### Computed distance to the site's neighbours, maximum gap near the Fermi level and change in volume per atom in point defects in crystals that contain boron

All distance to the site's neighbours, maximum gap near the Fermi level and change in volume per atom values in the following table come from PBEsol calculations in Quantum ESPRESSO. The table covers 18 point defects in crystals that contain boron.

| crystal | crystal structure | defect | mean distance to neighbours (Å) | max. gap near the Fermi level (eV) | change in volume (%) |
|---|---|---|---|---|---|
| AlBPN | P3m1 | Zn-doped, cell of 36 atoms | 1.97 | 0.8 | 2.5 |
| B6As | R-3m | Se-doped, cell of 28 atoms | 2.00 | 1.9 | 0.5 |
| K3Ta3B2O12 | P-62m | Si-doped, cell of 40 atoms | 1.56 | 2.9 | 2.1 |
| BPS4 | I-4 | Hg-doped, cell of 30 atoms | 2.46 | 2.1 | 5.5 |
| B2PN | P-4m2 | 25% S | 1.92 | 0.3 | -0.5 |
| AlBN2 | P-4m2 | C-doped, cell of 32 atoms | 1.80 | 1.6 | 0.9 |
| BN | wurtzite | 6.25% C | 1.58 | 4.5 | 0.9 |
| Al3BN4 | P-42m | Si-doped, +2.4% biaxial strain in the (001) plane, cell of 32 atoms | 1.74 | 2.3 | 1.4 |
| AlB2N3 | P3m1 | 25% Si | 1.83 | 2.6 | 8.0 |
| KBe2BO3F2 | R32 | S-doped, cell of 36 atoms | 2.08 | 4.2 | 5.3 |
| LaBN2 | P-1 | S-doped, cell of 24 atoms | 1.82 | 1.8 | 3.7 |
| B2SbAs | R3m | S-doped, cell of 64 atoms | 2.09 | 0.5 | -0.3 |
| NaCaBO3 | C2/c | 5.56% Cl | 1.95 | 2.3 | 10.0 |
| SiB3 | Imma | N-doped, cell of 32 atoms | 1.85 | 0.8 | -1.1 |
| CrBO3 | R-3c | N-doped, cell of 40 atoms | 1.46 | 0.5 | -0.3 |
| Ba2MgB2O6 | R-3m | 25% Si | 1.62 | 1.9 | 2.3 |
| B5As2P3 | Imm2 | S-doped, cell of 30 atoms | 2.00 | 0.8 | -0.1 |
| Ca3BN3 | P4/mmm | C-doped, cell of 28 atoms | 1.43 | 1.2 | 0.0 |

The maximum gap near the Fermi level ranges from 0.3 eV for B2PN with 25% S up to 4.5 eV for BN with 6.25% C. Crystals with a larger maximum gap near the Fermi level mostly have a larger change in volume per atom as well. Not every pair fits. The change in volume per atom of BN with 6.25% C is smaller than that of Hg-doped BPS4 (0.9 % against 5.5 %), although the maximum gap near the Fermi level of BN with 6.25% C is larger (4.5 eV against 2.1 eV). A mean maximum gap near the Fermi level of 1.0 eV holds for the 4 crystals that contain phosphorus, and one of 2.1 eV for all others.